We calculated the minimum optical phonon frequency and longitudinal speed of sound of 11 crystals of space group C2 with MACE-MPA-0+D3(BJ), using MACE 0.3.16. The results are shown in the table below.

```
crystal	min. optical phonon at Γ (cm⁻¹)	longitudinal speed of sound (km/s)
Hg3SeS2	30.61	2.30
AlGaP2Se8	31.89	3.24
HfSi2GeO8	60.08	3.35
In2Cu2TeS3	60.79	4.14
Ti2CO6	75.63	4.42
Si2SnCO8	118.70	4.97
LaYTa2O8	104.13	5.58
CdGe2SnO7	37.66	5.68
SiGe3Sn2N8	99.17	6.90
GeC3O8	114.22	7.08
LaScSi2O7	79.87	7.19
```

The longitudinal speed of sound spans a range from 2.30 km/s for Hg3SeS2 up to 7.19 km/s for LaScSi2O7. These are the lowest and highest values in the table. In this table, a higher longitudinal speed of sound mostly comes with a higher minimum optical phonon frequency. We should read this as a tendency, since not every pair of crystals follows it. One exception is given by LaScSi2O7 and Si2SnCO8, with values of longitudinal speed of sound of 7.19 km/s and 4.97 km/s and values of minimum optical phonon frequency of 79.87 cm⁻¹ and 118.70 cm⁻¹. Here the crystal with the higher longitudinal speed of sound, LaScSi2O7, has the lower minimum optical phonon frequency. For LaYTa2O8 the longitudinal speed of sound is 5.58 km/s, and for CdGe2SnO7 it is 5.68 km/s, which is very close. The minimum optical phonon frequency of the two is not close at all: 104.13 cm⁻¹ compared with 37.66 cm⁻¹.